**Calculated density and mean nearest-neighbour distance of crystals of space group R-3m**

Using UPET, the density and mean nearest-neighbour distance of 14 crystals of space group R-3m were calculated with PET-OMat-S. The results are tabulated below. The mean atomic mass is derived from the chemical formula rather than from the calculations.

| crystal | density (g/cm³) | mean atomic mass (u) | mean nearest-neighbour distance (Å) |
|---|---|---|---|
| Li2MgMn3O8 | 3.82 | 23.6 | 1.9436 |
| MgSiP2 | 2.84 | 28.6 | 2.4950 |
| Al2AsP | 3.80 | 40.0 | 2.5659 |
| In4SiGe3O14 | 6.56 | 42.2 | 1.9396 |
| FePtSi4 | 6.94 | 60.5 | 2.3278 |
| In2SN | 6.55 | 68.9 | 2.5275 |
| LiBiS2 | 5.35 | 70.0 | 2.7668 |
| Cd2SeS | 6.26 | 84.0 | 2.7954 |
| Cd5Se4S | 6.53 | 91.0 | 2.8428 |
| GaCd6Bi | 7.89 | 119.1 | 3.0512 |
| MnW | 14.17 | 119.4 | 2.6337 |
| NbW3 | 16.11 | 161.1 | 2.7787 |
| Dy | 8.56 | 162.5 | 3.5198 |
| AuPt | 19.55 | 196.0 | 2.8569 |

The mean nearest-neighbour distance ranges from 1.9396 Å for In4SiGe3O14 to 3.5198 Å for Dy. Where the mean atomic mass is higher, the mean nearest-neighbour distance is usually larger too. One exception is given by MnW and Cd2SeS, with values of mean atomic mass of 119.4 u and 84.0 u and values of mean nearest-neighbour distance of 2.6337 Å and 2.7954 Å. Here the crystal with the higher mean atomic mass, MnW, has the smaller mean nearest-neighbour distance. Another exception is found for In4SiGe3O14 and MgSiP2. Although In4SiGe3O14 has the higher mean atomic mass (42.2 u against 28.6 u), its mean nearest-neighbour distance of 1.9396 Å is smaller than that of MgSiP2 (2.4950 Å).